### Crystals that contain oxygen compared by band gap and effective hole mass

The table lists the band gap and effective hole mass of 8 crystals that contain oxygen, calculated with revPBE in GPAW. Before these calculations, the structures were relaxed using PBEsol.

| crystal | structure | band gap (eV) | hole mass (mₑ) |
|---|---|---|---|
| CdGeH2O4 | Pm | 1.4 | 1.52 |
| TiSnPb2O6 | P4mm | 1.7 | 0.67 |
| AlFe3O6 | R3 | 0.4 | 1.16 |
| LuTaO4 | P-4m2 | 2.1 | 1.45 |
| LaLuO3 | P3m1 | 4.2 | 1.20 |
| SiSn3O8 | R-3 | 1.4 | 2.25 |
| Zn2GeSnO6 | R3 | 1.4 | 2.73 |
| TiSiSn2O8 | I-4m2 | 2.1 | 4.10 |

At the extremes of effective hole mass stand TiSiSn2O8 with 4.10 mₑ and TiSnPb2O6 with 0.67 mₑ. No clear link between effective hole mass and band gap appears in these values. Averaged over the 4 crystals that contain tin, the effective hole mass is 2.44 mₑ, against 1.33 mₑ for the remainder. Band gaps from revPBE are usually smaller than measured ones. Whether every crystal here can be made is not shown by such calculations, and some exist only on paper.